### The formation energy, effective electron mass and mean nearest-neighbour distance of crystals that contain selenium

Using VASP with rMS-RPBEl, the formation energy, effective electron mass and mean nearest-neighbour distance were calculated for 6 crystals that contain selenium, and the table below gives the values.

```
crystal               formation energy (eV/atom)  electron mass (mₑ)  mean nearest-neighbour distance (Å)
Al2Ag2SeS3 (C2)                           -0.665                0.22                                2.369
AlAgSeS (I2_12_12_1)                      -0.631                0.20                                2.393
Al2Ag2Se3S (C2)                           -0.600                0.17                                2.407
Al3AgAs2Se2 (P-4m2)                       -0.533                0.15                                2.485
Mg2SiGeSe6 (R3)                           -0.504                0.10                                2.524
Sc3AgAs2Se2 (P-4m2)                       -0.932                1.43                                2.638
```

Ordering the entries by effective electron mass reproduces their order by formation energy exactly, only reversed. The effective electron mass spans from 0.10 mₑ for Mg2SiGeSe6 up to 1.43 mₑ for Sc3AgAs2Se2.